Results for crystals of space group Pmmm that contain nitrogen: lattice parameter a, shear modulus and lattice parameter b

The table below lists the lattice parameter a, shear modulus and lattice parameter b of 14 crystals of space group Pmmm that contain nitrogen, as calculated with PBEsol in the unnamed code.

\begin{tabular}{lrrr}
\hline
crystal & a (Å) & shear modulus (GPa) & b (Å) \\
\hline
ZrHfTi2N4 & 3.1084 & 178.35 & 4.38 \\
Li5MoAsPN & 3.9464 & 54.09 & 5.31 \\
Ti4CN3 & 2.9873 & 205.56 & 4.22 \\
Y3Sc4GaN8 & 3.2643 & 126.59 & 6.49 \\
Sc3GaN4 & 3.1239 & 141.93 & 4.45 \\
ZrHf3N4 & 3.1898 & 168.25 & 4.51 \\
Hf3VN4 & 3.1320 & 160.93 & 4.44 \\
Y3Sc4InN8 & 3.2993 & 128.86 & 6.56 \\
Y3Sc4AlN8 & 3.2491 & 136.30 & 6.49 \\
Ti3MoN4 & 2.9701 & 160.59 & 4.23 \\
Sc3InN4 & 3.2001 & 137.20 & 4.52 \\
Sc3AlN4 & 3.0886 & 164.12 & 4.42 \\
Hf3NbN4 & 3.1599 & 166.74 & 4.48 \\
Ti3NbN4 & 3.0010 & 198.98 & 4.26 \\
\hline
\end{tabular}

The shear modulus tends to decrease as the lattice parameter b increases. Crystals whose lattice parameter b is larger mostly show a lower shear modulus. This does not hold for ZrHf3N4 and Ti3MoN4. The lattice parameter b is 4.51 Å for ZrHf3N4 and 4.23 Å for Ti3MoN4, whereas the shear modulus is 168.25 GPa for ZrHf3N4 and 160.59 GPa for Ti3MoN4, so that the shear modulus of ZrHf3N4 is higher.